The table below gives the surface energy and mean nearest-neighbour distance of 12 films with (0001) faces, calculated with MACE-MPA-0 in MACE 0.3.16.

```
crystal	crystal structure	film	surface energy (J/m²)	mean nearest-neighbour distance (Å)
InNi3(0001)	P6_3/mmc	10.4 Å	1.528	2.54
La2O3(0001)	P-3m1	18.6 Å	0.661	2.44
Ru(0001)	hcp	8.6 Å	2.639	2.61
MoPb2(0001)	P6_222	10.1 Å	0.447	2.90
Co3W(0001)	P6_3/mmc	6.1 Å	2.631	2.50
MgGeO3(0001)	R-3	4.6 Å	1.056	1.92
Cu3AgO2(0001)	R-3m	9.4 Å	0.292	1.92
Zn(0001)	hcp	4.9 Å	0.364	2.65
PaPt3(0001)	P6_3/mmc	10.1 Å	1.269	2.88
In3Ni2(0001)	P-3m1	5.3 Å	0.924	2.74
Pd2Rh(0001)	CdI2 type	6.7 Å	1.311	2.77
In2O3(0001)	R-3c	12.3 Å	1.148	2.11
```

For this set of crystals, mean nearest-neighbour distance and surface energy appear to be unrelated. If we sort the table by surface energy, Ru(0001) comes out on top with 2.639 J/m² and Cu3AgO2(0001) at the bottom with 0.292 J/m².